### Debye temperature, density and Poisson's ratio of crystals of space group Ama2 that contain germanium

The table lists the Debye temperature, density and Poisson's ratio of 8 crystals of space group Ama2 that contain germanium, calculated with PET-OMat-S in UPET 0.3.1.

<table>
<tr><th>crystal</th><th>elastic Debye temperature (K)</th><th>density (g/cm³)</th><th>Poisson's ratio</th></tr>
<tr><td>Hf3TaSiGe</td><td>354</td><td>12.32</td><td>0.228</td></tr>
<tr><td>Mn2FeGe</td><td>424</td><td>8.18</td><td>0.265</td></tr>
<tr><td>Nb2MnGe</td><td>398</td><td>8.39</td><td>0.313</td></tr>
<tr><td>Ag2HgGeTe3Se</td><td>152</td><td>6.20</td><td>0.349</td></tr>
<tr><td>MgGePb2N4</td><td>263</td><td>7.44</td><td>0.364</td></tr>
<tr><td>CuAgHgGeS4</td><td>199</td><td>5.30</td><td>0.373</td></tr>
<tr><td>CuAgHgGeSe4</td><td>163</td><td>6.07</td><td>0.379</td></tr>
<tr><td>CuAgHgGeTe4</td><td>137</td><td>6.28</td><td>0.379</td></tr>
</table>

A higher density tends to go with a lower Poisson's ratio. One exception is CuAgHgGeTe4. Its density is higher than that of CuAgHgGeS4, 6.28 g/cm³ against 5.30 g/cm³, but its Poisson's ratio is higher, 0.379 against 0.373.

The 4 crystals that contain mercury have a mean density of 5.96 g/cm³, the others one of 9.08 g/cm³. Of all entries, Hf3TaSiGe has the highest density (12.32 g/cm³) and CuAgHgGeS4 the lowest (5.30 g/cm³). The series CuAgHgGeS4 5.30 g/cm³, CuAgHgGeSe4 6.07 g/cm³, CuAgHgGeTe4 6.28 g/cm³ replaces one element by the next in its group, and each step raises the density. Calculations of this kind do not show whether all these crystals can be made. Some exist only on paper.